**Computed values: maximum atomic spin moment and formation energy of crystals of space group Cmmm**

This table holds calculated maximum atomic spin moment and formation energy for 11 crystals of space group Cmmm. The method was PBE+U, run in VASP. One column is different: the mean atomic mass is taken from the formula, not from the calculations.

| crystal | max. spin moment of an atom (μB) | formation energy (eV/atom) | mean atomic mass (u) |
|---|---|---|---|
| GdAlB4 | 6.9 | -0.45 | 37.91 |
| EuZn4Cu | 6.7 | -0.12 | 79.50 |
| EuAu2RhSi2 | 6.7 | -0.49 | 117.50 |
| LiFe5O4F8 | 4.3 | -2.37 | 27.90 |
| MgCr3O6 | 3.0 | -2.20 | 27.63 |
| CrWO4 | 3.0 | -2.27 | 49.97 |
| Sr4CoMoO8 | 2.7 | -2.68 | 45.24 |
| BaCo2O3 | 2.6 | -1.74 | 50.53 |
| Sr3Ti2CrO9 | 2.3 | -3.23 | 36.97 |
| Cs2RbCrF7 | 2.0 | -2.97 | 48.75 |
| Y4NiAgO8 | 1.6 | -2.70 | 46.44 |

GdAlB4 has the largest maximum atomic spin moment in the table, at 6.9 μB. Y4NiAgO8 has the smallest maximum atomic spin moment, at 1.6 μB. Crystals with a larger maximum atomic spin moment tend to have a higher formation energy as well. The rule is not strict. LiFe5O4F8 and BaCo2O3 break the pattern. With 4.3 μB against 2.6 μB, LiFe5O4F8 has the larger maximum atomic spin moment. Its formation energy of -2.37 eV/atom is lower than the -1.74 eV/atom of BaCo2O3. For the 7 crystals that contain oxygen, the maximum atomic spin moment averages 2.8 μB. For all the others it averages 5.6 μB. These results say nothing about whether each crystal can actually be made. Some of them exist only on paper.